## Table of mean nearest-neighbour distance and surface energy for films with (11-20) faces

For 9 films with (11-20) faces, the mean nearest-neighbour distance and surface energy were calculated with MACE-MPA-0+D3(BJ), using MACE, and the results are collected in the following table.

```
crystal,crystal structure,film,mean nearest-neighbour distance (Å),surface energy (J/m²)
GaAlN2(11-20),P3m1,7.9 Å,1.87,2.2
InCuO2(11-20),R-3m,10.1 Å,1.92,1.1
Al2PN(11-20),P3m1,5.2 Å,1.96,1.2
InN(11-20),wurtzite,3.6 Å,2.08,1.3
MgZnSeS(11-20),P3m1,10.1 Å,2.38,0.5
Al2GaSb3(11-20),P3m1,4.4 Å,2.64,0.6
MgCdTe2(11-20),P3m1,7.0 Å,2.77,0.4
NaBiS2(11-20),R-3m,6.0 Å,2.79,0.8
InSb(11-20),wurtzite,9.4 Å,2.82,0.5
```

Of the crystals listed, GaAlN2(11-20) has the highest surface energy, 2.2 J/m², and MgCdTe2(11-20) the lowest, 0.4 J/m². The mean nearest-neighbour distance and the surface energy tend to move in opposite directions: where the mean nearest-neighbour distance is larger, the surface energy is usually lower. Compare NaBiS2(11-20) with MgZnSeS(11-20). The mean nearest-neighbour distance is larger for NaBiS2(11-20) (2.79 Å, against 2.38 Å), while the surface energy of NaBiS2(11-20) is higher (0.8 J/m², against 0.5 J/m²).